Calculated mean nearest-neighbour distance and density of crystals that contain oxygen

This table collects calculated mean nearest-neighbour distance and density for 12 crystals that contain oxygen, obtained with PBE as implemented in the unnamed code.

| crystal | structure | mean nearest-neighbour distance (Å) | density (g/cm³) |
|---|---|---|---|
| GdTaO4 | P2/c | 1.995 | 8.603 |
| Sr2HfTaO6 | P4/mmm | 2.206 | 7.568 |
| Ta4Sb3AsO16 | P2 | 1.945 | 7.006 |
| BaSrHfNbO6 | F-43m | 2.222 | 6.957 |
| BaSrHfTiO6 | P4/nmm | 2.171 | 6.658 |
| Ba2NbAlO6 | P4/mmm | 2.147 | 6.201 |
| LaNbO4 | I4_1/a | 1.983 | 5.671 |
| RbYV2O6 | P4/mmm | 2.071 | 5.404 |
| Mg2ZrSiO6 | R3 | 1.895 | 4.273 |
| CsRbP2H4O8 | Pm | 1.474 | 2.881 |
| Al2O3 | P6_1 | 1.772 | 2.717 |
| KCaCO3F | P-6m2 | 1.785 | 2.530 |

The density ranges from 2.530 g/cm³ for KCaCO3F to 8.603 g/cm³ for GdTaO4. In general, a larger mean nearest-neighbour distance goes with a higher density in this table, though not in every case. Compared with GdTaO4, BaSrHfNbO6 has the larger mean nearest-neighbour distance (2.222 Å against 1.995 Å), but its density, 6.957 g/cm³, is lower than the 8.603 g/cm³ of GdTaO4.